Each of the 10 crystals that contain gallium below appears with its band gap, effective electron mass and volume per atom. The values come from calculations with r2SCAN+rVV10 in the unnamed plane-wave code.

| crystal | structure | band gap (eV) | electron mass (mₑ) | volume per atom (Å³) |
|---|---|---|---|---|
| AlGa4In3P8 | Pm | 1.590 | 0.2 | 22.04 |
| GaIn3Se3S | Pm | 0.937 | 0.1 | 27.32 |
| AlGa3In2N6 | P3m1 | 0.891 | 0.1 | 12.48 |
| Ga3SeS2 | C2/m | 1.781 | 0.2 | 22.64 |
| GaInSe2 | P6_3mc | 0.922 | 0.1 | 26.97 |
| Ga3AlN4 | P3m1 | 2.801 | 0.2 | 11.07 |
| GaIn3Se3S | P3m1 | 0.903 | 0.1 | 27.42 |
| Al2Ga3InN6 | P31m | 2.566 | 0.2 | 11.56 |
| MgZnAl2Ga2O8 | Imm2 | 4.310 | 0.3 | 9.82 |
| Sc3AlGa4O12 | P1 | 3.842 | 0.4 | 11.19 |

Of all entries, GaIn3Se3S (P3m1) shows the largest volume per atom (27.42 Å³), while MgZnAl2Ga2O8 shows the smallest (9.82 Å³). As a rule, the crystals with the larger volume per atom show the smaller band gap. GaIn3Se3S (Pm) and AlGa3In2N6 run against this trend: GaIn3Se3S (Pm) has the larger volume per atom (27.32 Å³ against 12.48 Å³), yet its band gap is larger, 0.937 eV against 0.891 eV. A mean volume per atom of 26.09 Å³ characterizes the 4 crystals that contain selenium, while the remaining crystals average 13.03 Å³.